We calculated the minimum direct gaps of 9 crystals that contain nitrogen. The method was HSE06@PBE, and the program was GPAW 26.7.0. The results fill the table below. These calculations start from structures that were already relaxed with PBEsol. Unlike the other values, the mean atomic mass is fixed by the formula alone.

| crystal | structure | minimum direct gap (eV) | mean atomic mass (u) |
|---|---|---|---|
| Al2GaP2N | P3m1 | 0.8 | 33.27 |
| AlGaIn2N4 | Pc | 2.0 | 47.80 |
| ZnH4SeN2 | P2_1 | 3.6 | 22.05 |
| AlBPN | R3m | 2.5 | 20.69 |
| CaPCN | R3m | 2.7 | 24.27 |
| Li4NCl | R-3m | 3.1 | 12.87 |
| AlIn3N4 | P3m1 | 1.2 | 53.43 |
| Al3InN4 | C2/m | 3.0 | 31.47 |
| Li4PC2N3 | Amm2 | 3.0 | 12.48 |

The minimum direct gap ranges from 0.8 eV for Al2GaP2N up to 3.6 eV for ZnH4SeN2. In most cases, the crystal with the higher mean atomic mass has the smaller minimum direct gap.

The tendency does not hold for ZnH4SeN2 and Li4PC2N3. With 22.05 u against 12.48 u, ZnH4SeN2 has the higher mean atomic mass, but with 3.6 eV against 3.0 eV, its minimum direct gap is larger. The same happens with Al3InN4 and AlBPN. Of the two, Al3InN4 has the higher mean atomic mass (31.47 u against 20.69 u). Its minimum direct gap, though, is larger: 3.0 eV against 2.5 eV.